Computed change in volume per atom and substitution energy for a set of point defects in crystals that contain aluminium

The following table gathers calculated values of the change in volume per atom and substitution energy for 13 point defects in crystals that contain aluminium. All of them come from PET-OMat-S+D3(BJ) calculations carried out in UPET.

| crystal | crystal structure | defect | change in volume (%) | substitution energy (eV) |
|---|---|---|---|---|
| Al3BSb2As2 | Pmm2 | Si-doped, cell of 32 atoms | 2.2 | −1.00 |
| Al3InAs4 | P-43m | Pb-doped, cell of 32 atoms | 2.2 | 1.66 |
| Ga3AlAs4 | P3m1 | Si-doped, cell of 32 atoms | −0.2 | 1.04 |
| Al2Se3 | Cc | Te-doped, cell of 30 atoms | 1.4 | 0.88 |
| Al2Fe | Fddd | Mn-doped, cell of 48 atoms | 0.2 | 0.20 |
| AlIn5AsP5 | P3m1 | Ga-doped, cell of 48 atoms | 0.1 | 0.38 |
| Al2CS | P3m1 | Si-doped, cell of 36 atoms | −0.5 | 1.48 |
| GaAl3N4 | Pm-3m | Ti-doped, cell of 32 atoms | −0.4 | −2.25 |
| Al2In3As3P2 | R3m | Ge-doped, cell of 30 atoms | −1.3 | 0.80 |
| Sc2AlGaO6 | R3 | Zn-doped, cell of 40 atoms | 0.7 | 2.33 |
| ScZnAlO4 | R3m | Cu-doped, cell of 28 atoms | −0.3 | 2.66 |
| Li2AlInSe4 | I-4 | Ga-doped, cell of 32 atoms | 0.2 | 0.70 |
| AlGa3O6 | R3 | In-doped, cell of 40 atoms | 3.1 | 4.28 |

Knowing the change in volume per atom of a crystal here tells us little about its substitution energy, since the two do not appear to be related in any clear way. The substitution energy is highest for In-doped AlGa3O6 (4.28 eV) and lowest for Ti-doped GaAl3N4 (−2.25 eV). Averaged over the 3 crystals that contain oxygen, the substitution energy is 3.09 eV, compared with 0.39 eV for the remaining ones.